# Sheets that contain antimony: density of states near the Fermi level and layer spacing

The values in the table come from rev-vdW-DF2 calculations in VASP and give the density of states near the Fermi level and layer spacing of 7 sheets that contain antimony.

```
crystal                      form  DOS within 0.2 eV of the Fermi level (states/eV per atom)  layer spacing (Å)
GaSb3Te2Se4              2 layers                                                       0.08              9.605
ZnGeSb2                  2 layers                                                       0.37              5.466
GaSb         parallel, Sb over Ga                                                       0.41              9.293
CrSbS3                   2 layers                                                       0.45              9.146
AlSb                     2 layers                                                       0.50              9.557
Ni2SbTe2                 2 layers                                                       0.52              7.928
FeBiSbTe4                2 layers                                                       0.75             13.588
```

We find no clear connection between the layer spacing and the density of states near the Fermi level of these crystals. A close match in layer spacing, 9.605 Å for GaSb3Te2Se4 and 9.557 Å for AlSb, comes here with a clear gap in density of states near the Fermi level, 0.08 states/eV per atom against 0.50 states/eV per atom. FeBiSbTe4 has the highest density of states near the Fermi level in the table, 0.75 states/eV per atom, and GaSb3Te2Se4 has the lowest, 0.08 states/eV per atom.